For 12 crystals of three elements, the minimum direct gap and density were computed at the r2SCAN+D4 level with VASP. The table gives the results. The mean atomic mass listed here is derived from the formula rather than calculated.

| crystal | mean atomic mass (u) | minimum direct gap (eV) | density (g/cm³) |
|---|---|---|---|
| KCaF3 (cubic perovskite) | 27.2 | 7.25 | 2.62 |
| NaHO (P4/nmm) | 13.3 | 4.29 | 2.20 |
| LiSbO3 (R-3) | 35.3 | 4.00 | 5.30 |
| Na3TeF (Pm-3m) | 43.1 | 3.38 | 3.57 |
| Al4Se3S (P3m1) | 47.1 | 2.73 | 3.22 |
| Al2TeSe (P6_3mc) | 65.1 | 1.86 | 3.82 |
| KMgSb (P4/nmm) | 61.7 | 1.73 | 3.25 |
| GaAlAs2 (P-4m2) | 61.6 | 1.60 | 4.54 |
| Zn2TeSe (P-4m2) | 84.3 | 1.50 | 5.54 |
| ZnCdTe2 (P-4m2) | 108.2 | 1.39 | 5.72 |
| GaAlAs2 (P3m1) | 61.6 | 1.25 | 4.53 |
| Cd2HgTe3 (P3m1) | 134.7 | 0.42 | 6.40 |

The table shows a tendency for the minimum direct gap to drop as the mean atomic mass rises. Al2TeSe and GaAlAs2 (P3m1) go against this tendency. Al2TeSe has the higher mean atomic mass (65.1 u against 61.6 u), yet its minimum direct gap, 1.86 eV, is larger than that of GaAlAs2 (P3m1), 1.25 eV. The minimum direct gap is largest for KCaF3 at 7.25 eV and smallest for Cd2HgTe3 at 0.42 eV.